# Table: band gaps of crystals of space group P2_1/c that contain oxygen

For 10 crystals of space group P2_1/c that contain oxygen, the table lists band gaps. These are calculated values, obtained with HSE06@PBE in GPAW 26.7.0. These calculations start from structures relaxed earlier with PBEsol. The mean atomic mass isn't a calculated result, of course: it follows directly from the formula.

| crystal | band gap (eV) | mean atomic mass (u) |
|---|---|---|
| La2ZrPbO6 | 1.95 | 67.2 |
| BaLa2ZrO6 | 3.96 | 60.2 |
| Cd3TeO6 | 2.22 | 56.1 |
| KAgO2 | 1.97 | 44.7 |
| PbS2O5 | 4.96 | 43.9 |
| LiYO2 | 5.88 | 32.0 |
| Y2Si2O7 | 6.83 | 31.5 |
| NbAlO4 | 3.61 | 30.6 |
| Na2Be2O3 | 6.18 | 16.0 |
| LiCO2 | 5.09 | 12.7 |

Y2Si2O7 has the largest band gap in the table, at 6.83 eV, and La2ZrPbO6 the smallest, at 1.95 eV. In most cases a larger band gap goes with a lower mean atomic mass, although there are exceptions. The trend breaks down for Y2Si2O7 and LiCO2. Although Y2Si2O7 has the larger band gap of the two (6.83 eV and 5.09 eV), its mean atomic mass is higher than that of LiCO2 (31.5 u and 12.7 u). Likewise, BaLa2ZrO6 has a band gap of 3.96 eV and KAgO2 one of 1.97 eV, so the band gap of BaLa2ZrO6 is larger. Even so, the mean atomic mass of BaLa2ZrO6 (60.2 u) is higher than that of KAgO2 (44.7 u). La2ZrPbO6 and KAgO2 have almost the same band gap (1.95 eV and 1.97 eV), but their mean atomic mass differs clearly (67.2 u against 44.7 u).